**Calculated net spin moments per atom of crystals that contain manganese**

VASP calculations with r2SCAN give the net spin moments per atom listed here for 15 crystals that contain manganese. Atomic positions and cells were first relaxed with PBEsol. The atomic mass column is taken from the chemical formula alone.

```
crystal,structure,mean atomic mass (u),net moment per atom (μB)
MnFePdPt,P4mm,103,0.00
Mn2CoPd,P4/mmm,69,2.31
MnCu2Sn,Cmcm,75,0.94
CsRbMnF6,F-43m,43,0.33
MnPb,P2_13,131,1.82
MnFe3N,P4/mmm,47,2.23
MnS,Cmc2_1,43,0.00
MnCoNi,I4mm,58,0.00
CaMn4O8,R-3m,30,0.77
CsMnCl3,R-3m,59,1.00
Na2VMn3O8,R-3m,28,0.86
MnTe,I-4m2,91,0.00
HfMn3Fe3Ge6,P2,73,1.01
Mn2Ir7,P-31m,162,0.67
LaMn4In8,I4/mmm,98,1.07
```

The mean atomic mass barely separates MnCoNi from CsMnCl3 (58 u, 59 u). The net spin moment per atom does: 0.00 μB for MnCoNi, 1.00 μB for CsMnCl3. Between the mean atomic mass and the net spin moment per atom of these crystals no clear connection appears.